### Table of maximum zone-centre phonon frequency without LO shift, elastic constant C12, Debye temperature and formation energy for crystals of space group R-3m that contain nitrogen

VASP was used with PBE to calculate the maximum zone-centre phonon frequency without LO shift, elastic constant C12, Debye temperature and formation energy of 10 crystals of space group R-3m that contain nitrogen. The table gives the results.

```
crystal	max. phonon at Γ, no LO shift (cm⁻¹)	C12 (GPa)	elastic Debye temperature (K)	formation energy (eV/atom)
Sr2NF	413.96	32.23	332.1	-1.8614
GeSnN2	440.84	96.54	442.7	0.5840
Al2PN	481.14	125.88	524.5	-0.4321
Hf5C2N3	622.34	125.78	537.6	-1.5116
Y2ScInN4	568.90	98.71	564.8	-1.2405
Sc3In2N5	604.48	103.54	615.6	-0.9921
InAlN2	589.56	127.91	647.3	-0.3147
ZnSiN2	704.36	124.05	710.1	-0.3136
ScAl2InN4	702.60	125.06	756.9	-0.9031
Sc4AlN5	675.92	115.11	872.6	-1.7302
```

Sc4AlN5 has the highest Debye temperature in the table, at 872.6 K. Sr2NF has the lowest, at 332.1 K. In most pairs of crystals, the one with the higher Debye temperature also has the higher maximum zone-centre phonon frequency without LO shift. Check InAlN2 and Hf5C2N3 for yourself. InAlN2 has the higher Debye temperature (647.3 K, against 537.6 K for Hf5C2N3), yet its maximum zone-centre phonon frequency without LO shift (589.56 cm⁻¹) is lower than that of Hf5C2N3 (622.34 cm⁻¹). 4 crystals in the table contain scandium. Their mean Debye temperature is 702.5 K. The others average 532.4 K.